The table below covers 11 crystals that contain nickel. The densities of states near the Fermi level in it were calculated with SCAN, using VASP 6.6.1. Before these calculations, the crystal structures had already been relaxed with PBEsol. Unlike the other values, the mean atomic mass doesn't come from a calculation. The formula fixes it.

```
crystal	mean atomic mass (u)	DOS within 0.2 eV of the Fermi level (states/eV per atom)
TaNi3 (Pmmn)	89	0.58
Ni2Ge (P6_3/mmc)	63	0.57
Al4Ni3Cu2Pt (P3m1)	61	0.50
CoNiB2 (P2_1/m)	35	0.46
Ni3PdSi2Sn2 (Pm)	72	0.41
TiNiGe2 (Pmn2_1)	63	0.39
Ni4Si3Ge (R3)	49	0.32
Ni2Pd4Ge3 (Amm2)	85	0.30
NiPt3Si4 (Pm)	95	0.25
NiIrSi4 (R-3m)	61	0.20
NiPtS2 (Pmmm)	79	0.12
```

Knowing the density of states near the Fermi level of a crystal in this table doesn't really tell you much about its mean atomic mass. Compare TaNi3 and Ni2Ge. Their density of states near the Fermi level is nearly the same, 0.58 states/eV per atom and 0.57 states/eV per atom, but their mean atomic mass differs clearly, 89 u against 63 u. The density of states near the Fermi level spans from 0.12 states/eV per atom for NiPtS2 up to 0.58 states/eV per atom for TaNi3.